For each of 13 crystals that contain sulfur, the table gives the elastic constant C11, elastic constant C33, Young's modulus and transverse speed of sound as calculated with MACE-MPA-0 in MACE. These results do not establish that every crystal listed can be made. Some of the crystals exist only on paper.

```
crystal,structure,C11 (GPa),C33 (GPa),Young's modulus (GPa),transverse speed of sound (km/s)
Al3CuP2S2,P-4m2,148,105,89.19,3.454
ZrHfSiGeS8,I-4,147,150,87.08,2.667
MgAlGa3CdS8,R3m,132,141,75.05,2.737
Al2GaInS6,P-3m1,126,161,85.21,2.994
MgZn4S5,I-4m2,116,91,72.86,2.781
MnCdS2,R-3m,109,108,70.26,2.302
MgZnS2,P-4m2,107,84,64.80,2.874
MgPbS2,R-3m,93,112,80.96,2.406
NaSbS2,R-3m,80,57,59.03,2.523
MgZnCd2Se2S2,P3m1,72,90,45.74,1.989
LaTlSeS,R3m,68,55,46.99,1.748
Cd2TeS,R3m,62,69,36.85,1.638
Na2SnBiAsS6,P3,60,36,26.15,1.579
```

The Young's modulus is highest for Al3CuP2S2 and lowest for Na2SnBiAsS6, at 89.19 GPa and 26.15 GPa respectively. The table shows a broad positive relation between elastic constant C11 and Young's modulus: a higher elastic constant C11 usually accompanies a higher Young's modulus. The trend does not hold for MgZn4S5 relative to MgPbS2: elastic constant C11 116 GPa against 93 GPa, Young's modulus 72.86 GPa against 80.96 GPa. The crystal with the higher elastic constant C11 thus has the lower Young's modulus. Averaged over the 3 crystals that contain aluminium, the Young's modulus is 83.15 GPa. The average over the others is 59.07 GPa.